I computed the effective electron mass and band gap of 9 crystals of space group P-43m at the PBE level with Quantum ESPRESSO 7.5, and the table below summarizes the values. Note on the mean atomic mass: it follows from the formula and does not depend on the calculations.

```
crystal      electron mass (mₑ)  band gap (eV)  mean atomic mass (u)
SiGeC4N8                   1.16           4.40                    19
LiGaF4                     0.74           5.55                    25
Mg4HfN4                    0.34           2.28                    37
Y3GaN4                     0.26           0.44                    49
MgCd3O4                    0.11           0.45                    53
GaAl3As4                   0.14           1.02                    56
Hf3GeO8                    1.43           4.45                    61
ZrHf3O8                    1.07           4.40                    63
Hf4Ni4SiGe3                0.64           0.60                   100
```

I obtain the largest band gap for LiGaF4, with 5.55 eV, and the smallest for Y3GaN4, with 0.44 eV. As a rule, though with some exceptions, I find a larger band gap for crystals whose effective electron mass is larger. For SiGeC4N8 and LiGaF4, the trend is reversed: SiGeC4N8 has the larger effective electron mass of the two (1.16 mₑ and 0.74 mₑ), but the band gap of SiGeC4N8 (4.40 eV) is smaller than that of LiGaF4 (5.55 eV).